**Crystals of three elements: minimum direct gap and effective hole mass**

These are calculated values, not measured ones: minimum direct gap and effective hole mass for 13 crystals of three elements, computed with LAK using VASP. All geometries come from an earlier relaxation with r2SCAN. The calculations do not produce the mean atomic mass. It is taken from the formula.

| crystal | structure | minimum direct gap (eV) | mean atomic mass (u) | hole mass (mₑ) |
|---|---|---|---|---|
| ZrHf3O8 | R-3m | 4.35 | 62.9 | 0.72 |
| Al5GaN6 | Amm2 | 3.89 | 24.1 | 0.54 |
| Zr3SiO8 | P2/m | 3.33 | 35.8 | 2.17 |
| MgZnSe2 | Cm | 3.04 | 61.9 | 0.50 |
| CsYSe2 | R-3m | 3.03 | 94.9 | 0.53 |
| Zn6SeS5 | P3m1 | 2.68 | 52.6 | 0.51 |
| SiSn3O8 | P2/m | 2.60 | 42.7 | 1.66 |
| Mg4HgTe5 | I-4 | 2.33 | 93.6 | 0.42 |
| Al3SbAs2 | Cm | 1.52 | 58.8 | 0.26 |
| ScInN2 | P4/nmm | 1.23 | 46.9 | 0.53 |
| Zn5Te4S | R3m | 1.14 | 86.9 | 0.28 |
| TlAg3Se2 | C2/m | 0.99 | 114.3 | 0.43 |
| Cd5Te4S | R3m | 0.87 | 110.5 | 0.25 |

There is a tendency for the effective hole mass to be larger where the minimum direct gap is larger. An exception to this is MgZnSe2 compared with SiSn3O8. Its minimum direct gap is larger (3.04 eV against 2.60 eV), and still its effective hole mass (0.50 mₑ) is smaller than that of SiSn3O8 (1.66 mₑ). The effective hole mass ranges from 0.25 mₑ for Cd5Te4S up to 2.17 mₑ for Zr3SiO8. Of these crystals, 3 contain oxygen. Their mean effective hole mass is 1.52 mₑ, while the others have a mean of 0.42 mₑ.